### Computed longitudinal speed of sound, volume per atom and Young's modulus of selected crystals of three elements

Below are the longitudinal speed of sound, volume per atom and Young's modulus of 15 crystals of three elements. None of these values is measured: each was calculated with SevenNet-0, using SevenNet.

<table>
<tr><th>crystal</th><th>structure</th><th>longitudinal speed of sound (km/s)</th><th>volume per atom (Å³)</th><th>Young's modulus (GPa)</th></tr>
<tr><td>Fe4Ni5Pt</td><td>P2/m</td><td>4.988</td><td>11.713</td><td>137.11</td></tr>
<tr><td>BSbO4</td><td>P3_121</td><td>4.106</td><td>12.206</td><td>63.71</td></tr>
<tr><td>MgZnO2</td><td>P3m1</td><td>6.667</td><td>12.310</td><td>118.10</td></tr>
<tr><td>Zr4C3O</td><td>R-3m</td><td>7.385</td><td>12.930</td><td>269.82</td></tr>
<tr><td>Hf2TiN2</td><td>R3m</td><td>4.663</td><td>13.265</td><td>133.56</td></tr>
<tr><td>Lu3InO6</td><td>Pm</td><td>4.935</td><td>14.119</td><td>132.46</td></tr>
<tr><td>CoPd3Si8</td><td>Pm-3m</td><td>5.339</td><td>15.550</td><td>55.65</td></tr>
<tr><td>Ge2SnO6</td><td>C2</td><td>3.467</td><td>15.583</td><td>41.77</td></tr>
<tr><td>LaLu3S4</td><td>Pm-3m</td><td>4.195</td><td>20.983</td><td>79.74</td></tr>
<tr><td>PdPtTe2</td><td>P-3m1</td><td>3.321</td><td>22.365</td><td>24.48</td></tr>
<tr><td>ZrHf3Se8</td><td>Pmm2</td><td>4.020</td><td>23.567</td><td>48.68</td></tr>
<tr><td>MgCdS2</td><td>P-4m2</td><td>4.810</td><td>24.583</td><td>49.56</td></tr>
<tr><td>In8Ag3Au</td><td>Pm-3m</td><td>2.593</td><td>25.314</td><td>20.82</td></tr>
<tr><td>HfGeO4</td><td>P2_1</td><td>6.077</td><td>25.623</td><td>51.88</td></tr>
<tr><td>GeSn2Pb</td><td>Pmm2</td><td>2.688</td><td>35.388</td><td>19.69</td></tr>
</table>

The Young's modulus ranges from 19.69 GPa for GeSn2Pb to 269.82 GPa for Zr4C3O. As the Young's modulus becomes higher, the volume per atom mostly becomes smaller, with some exceptions. Compare HfGeO4 with PdPtTe2: HfGeO4 has the higher Young's modulus (51.88 GPa against 24.48 GPa) but the larger volume per atom (25.623 Å³ against 22.365 Å³). Hf2TiN2 likewise does not follow the trend when set against BSbO4. Its Young's modulus is higher (133.56 GPa versus 63.71 GPa), whereas its volume per atom is larger (13.265 Å³ versus 12.206 Å³).